Selected crystals that contain tungsten: calculated density, mean nearest-neighbour distance and formation energy

The 12 crystals that contain tungsten below are listed with their density, mean nearest-neighbour distance and formation energy, computed by PBEsol in VASP 6.6.1.

| crystal | structure | density (g/cm³) | mean nearest-neighbour distance (Å) | formation energy (eV/atom) |
|---|---|---|---|---|
| Li12WMoN8 | P-4m2 | 3.68 | 1.964 | -0.84 |
| WGe4PbO8 | P2/m | 6.05 | 1.860 | -1.30 |
| CrReW2O12 | Imm2 | 6.16 | 1.785 | -1.86 |
| TiAl2W | Pmmm | 7.76 | 2.700 | -0.22 |
| WMoSi3Ge | Cm | 8.81 | 2.599 | -0.41 |
| W3MoSi7Ge | Imm2 | 9.36 | 2.586 | -0.43 |
| Pt2WTe6 | C2/m | 9.88 | 2.687 | -0.13 |
| ZrWMo2N4 | P-3m1 | 10.50 | 2.170 | -0.78 |
| W3Mo5N8 | P-3m1 | 11.98 | 2.147 | -0.56 |
| W2MoN3 | Amm2 | 13.93 | 2.168 | -0.39 |
| FeCo2Ni2W3 | Cmm2 | 14.27 | 2.541 | 0.03 |
| NbW3 | P2/m | 16.66 | 2.746 | -0.06 |

The table shows a broad positive relation between density and formation energy: a higher density usually accompanies a higher formation energy. An exception is ZrWMo2N4: its density is higher than that of TiAl2W (10.50 g/cm³ against 7.76 g/cm³), yet its formation energy is lower (-0.78 eV/atom against -0.22 eV/atom). The density ranges from 3.68 g/cm³ for Li12WMoN8 to 16.66 g/cm³ for NbW3.